## Comparison of crystals of space group Cmmm that contain nitrogen by density, volume per atom and band gap

The 8 crystals of space group Cmmm that contain nitrogen in the table were treated with PBEsol in Quantum ESPRESSO 7.5, and their density, volume per atom and band gap are given as calculated.

| crystal | density (g/cm³) | volume per atom (Å³) | band gap (eV) |
|---|---|---|---|
| Y3InN4 | 6.52 | 13.9 | 0.782 |
| YSc2InN4 | 5.89 | 12.3 | 0.710 |
| Ca4ZnCdN4 | 4.05 | 16.2 | 0.313 |
| Sc5InN6 | 5.15 | 11.4 | 0.254 |
| ZrTiN2 | 6.55 | 10.6 | 0.000 |
| Zr3Nb2WN6 | 9.15 | 11.0 | 0.000 |
| V4CN3 | 6.28 | 8.5 | 0.000 |
| Zr6CN5 | 7.29 | 11.9 | 0.000 |

Of the crystals listed, 3 contain indium. Their band gap averages 0.582 eV, that of the others 0.063 eV. Crystals with a larger volume per atom tend to have a larger band gap as well. The trend does not hold for Ca4ZnCdN4 relative to Y3InN4. The volume per atom is larger for Ca4ZnCdN4 (16.2 Å³) than for Y3InN4 (13.9 Å³), while the band gap is smaller for Ca4ZnCdN4 (0.313 eV) than for Y3InN4 (0.782 eV).